### Computed density and volume per atom of crystals that contain sulfur

Here are 14 crystals that contain sulfur with their density and volume per atom. None of these numbers were measured. They come from rev-vdW-DF2 calculations run in VASP. Keep in mind that a calculated crystal is not always a real one. These results do not show whether each can be made, and some exist only on paper.

| crystal | structure | density (g/cm³) | volume per atom (Å³) |
|---|---|---|---|
| TaW3Se3S5 | P3m1 | 8.114 | 19.27 |
| HfTeS | P-3m1 | 7.223 | 25.91 |
| NbPtSe2S2 | P-6m2 | 7.108 | 19.86 |
| Au2WS4 | C2/m | 7.037 | 23.80 |
| Ti3WSe7S | P3m1 | 5.957 | 21.19 |
| Zr4Te5SeS2 | Pm | 5.646 | 28.08 |
| NbSeS | R-3m | 5.492 | 20.55 |
| Ni2Sb2Se3S3 | R3 | 5.260 | 21.91 |
| BiSb3S6 | R3m | 5.145 | 24.74 |
| Cr2SeS | P4mm | 5.092 | 17.53 |
| Ti2TeSe2S | Pm | 5.032 | 22.73 |
| TiMoS4 | P-6m2 | 4.108 | 18.33 |
| AsS | wurtzite | 3.636 | 24.43 |
| ScS | NiAs type | 3.593 | 17.80 |

The density and the volume per atom vary here without a clear connection. To find the density, take the mean atomic mass in u. Divide it by the volume per atom in Å³. Then multiply by 1.6605. The answer is in g/cm³. The density ranges from 3.593 g/cm³ for ScS up to 8.114 g/cm³ for TaW3Se3S5.